## Table of volume per atom, Debye temperature and Poisson's ratio: crystals that contain gallium

We calculated the volume per atom, Debye temperature and Poisson's ratio of 7 crystals that contain gallium with MACE-MPA-0, using MACE. The results are collected in the table.

| crystal | structure | volume per atom (Å³) | elastic Debye temperature (K) | Poisson's ratio |
|---|---|---|---|---|
| YGaCu2O4 | P-3m1 | 13.828 | 333.47 | 0.383 |
| Sc2AlGaP4 | P3m1 | 23.595 | 323.54 | 0.358 |
| Al2GaAg3O6 | C2/m | 11.844 | 464.33 | 0.314 |
| Ga3InSbAs3 | Cm | 26.673 | 246.67 | 0.289 |
| AlGa2BP3N | Pm | 15.873 | 428.82 | 0.277 |
| Sc4GaN5 | I4/m | 11.118 | 775.63 | 0.225 |
| LaGa5Co | P4/mmm | 18.909 | 338.61 | 0.217 |

If one sorts the crystals by Debye temperature, the volume per atom mostly moves the other way: a higher Debye temperature tends to come with a smaller volume per atom. The tendency does not hold for AlGa2BP3N and YGaCu2O4. With 428.82 K against 333.47 K, AlGa2BP3N has the higher Debye temperature, but with 15.873 Å³ against 13.828 Å³, its volume per atom is larger. No crystal in the table exceeds the Debye temperature of Sc4GaN5, which is 775.63 K, and none falls below that of Ga3InSbAs3, which is 246.67 K.

It should be remembered that not all of these crystals need be makeable. The calculations do not decide this, and some exist only on paper.